This table gives computed minimum direct gaps for 7 crystals of three elements. The calculations used PBEsol+SOC as implemented in Elk. All structures had been relaxed with PBEsol before these calculations. The mean atomic mass follows from the composition. It is not an output of the calculations.

```
crystal     structure  mean atomic mass (u)  minimum direct gap (eV)
TiCoSb   half-Heusler                    76                    1.789
HfNiGe   half-Heusler                   103                    1.017
HfNiSi   half-Heusler                    88                    0.935
HfNiSn   half-Heusler                   119                    0.840
Pb2SeS          P-4m2                   131                    0.747
Cd2SeS          P-4m2                    84                    0.598
GaInP2           P3m1                    62                    0.582
```

The minimum direct gap and the mean atomic mass show no clear relation in this table. Moving one element down its group gives HfNiSi 0.935 eV, HfNiGe 1.017 eV, HfNiSn 0.840 eV. The minimum direct gap is not monotonic along this series.